### A table of calculated mean nearest-neighbour distance and density for crystals of four elements

We calculated the mean nearest-neighbour distance and density of 16 crystals of four elements with PBE, using VASP 6.6.1, and collected the results in the table below.

| crystal | mean nearest-neighbour distance (Å) | density (g/cm³) |
|---|---|---|
| Cs2Pb2Br3Cl3 (P-4m2) | 3.16 | 4.189 |
| Na2VNiO4 (C2/m) | 2.07 | 4.335 |
| Ga2In2SbP3 (Amm2) | 2.50 | 4.690 |
| Y2ScAsN4 (Pmm2) | 2.21 | 4.704 |
| AlB4SbAs4 (Cm) | 2.14 | 4.928 |
| ScAl2Ga2N5 (P1) | 2.05 | 5.305 |
| ScInGeTe4 (I-4m2) | 2.95 | 5.716 |
| Mg4Cu3AuSn4 (P-43m) | 2.71 | 6.316 |
| LuScTa2O8 (Cm) | 1.96 | 6.729 |
| KYHf2O6 (P4/mmm) | 2.20 | 7.053 |
| HfZnIn2O6 (R-3) | 2.11 | 7.305 |
| La2HgSnO6 (R-3) | 2.18 | 7.418 |
| Lu2GaInO6 (P-3m1) | 2.15 | 7.616 |
| Ba2Pd4Bi3P (P4mm) | 2.84 | 8.537 |
| CoNi3Pt4Si8 (Pm) | 2.34 | 9.382 |
| AuPtSnBi (P3m1) | 2.81 | 12.517 |

No clear relation between the density and the mean nearest-neighbour distance was found in this table.